Table of density, volume per atom and formation energy for crystals that contain ruthenium

Calculations with RPBE in the unnamed code gave the density, volume per atom and formation energy of 9 crystals that contain ruthenium. The table shows the results. The column for mean atomic mass does not come from the calculations. It is taken from the formula.

| crystal | structure | density (g/cm³) | volume per atom (Å³) | mean atomic mass (u) | formation energy (eV/atom) |
|---|---|---|---|---|---|
| NiPt2Ru | P4/mmm | 15.642 | 14.595 | 137.48 | 0.113 |
| PtRu11 | Pmm2 | 12.809 | 14.118 | 108.90 | 0.004 |
| RhRu11 | Pmm2 | 12.018 | 13.987 | 101.22 | -0.004 |
| NiRu11 | Pmm2 | 11.750 | 13.785 | 97.54 | 0.029 |
| NiAg2Ru | P4/mmm | 9.994 | 15.598 | 93.88 | 0.478 |
| Ti2NiRu | P4/mmm | 7.327 | 14.476 | 63.87 | -0.534 |
| Al2NiRu | P4/mmm | 6.737 | 13.170 | 53.43 | -0.683 |
| NiRu3Si8 | Pm-3m | 5.428 | 14.954 | 48.88 | -0.278 |
| Ni3RuSi8 | Pm-3m | 4.940 | 14.058 | 41.82 | -0.340 |

The mean atomic mass tends to follow the formation energy. When the formation energy is higher, the mean atomic mass is mostly higher. NiAg2Ru and PtRu11 break the pattern. The formation energy is 0.478 eV/atom for NiAg2Ru and 0.004 eV/atom for PtRu11. The mean atomic mass is 93.88 u for NiAg2Ru and 108.90 u for PtRu11, so that of NiAg2Ru is lower. Of all crystals here, NiAg2Ru has the highest formation energy, with 0.478 eV/atom. At the other end is Al2NiRu, with -0.683 eV/atom. With RPBE, volumes tend to be slightly too large. The densities are then slightly too low.